# Table: formation energy, lattice parameter a and density of crystals of space group F-43m that contain lead

This table holds the calculated formation energy, lattice parameter a and density of 6 crystals of space group F-43m that contain lead. The calculations were done in VASP at the PBE+D3(BJ) level. Unlike the other columns, the mean atomic mass is simply worked out from the formula.

```
crystal	formation energy (eV/atom)	mean atomic mass (u)	a (Å)	density (g/cm³)
Zn2CdPb	0.2493	112.6	6.991	8.76
CdAg2Pb	0.1320	133.8	6.972	10.49
Na2CdPb	-0.1726	91.4	7.318	6.20
Mg2CdPb	0.0417	92.1	7.260	6.39
LiAlAuPb	-0.0068	109.5	6.830	9.13
Li2CdPb	-0.2571	83.4	6.848	6.90
```

Of all crystals here, LiAlAuPb comes out with the smallest lattice parameter a, 6.830 Å. At the other end is Na2CdPb, with 7.318 Å. In most cases, the crystal with the higher density has the smaller lattice parameter a. An exception: Zn2CdPb has a density of 8.76 g/cm³ and Li2CdPb one of 6.90 g/cm³, so the density of Zn2CdPb is higher. Even so, the lattice parameter a of Zn2CdPb (6.991 Å) is larger than that of Li2CdPb (6.848 Å).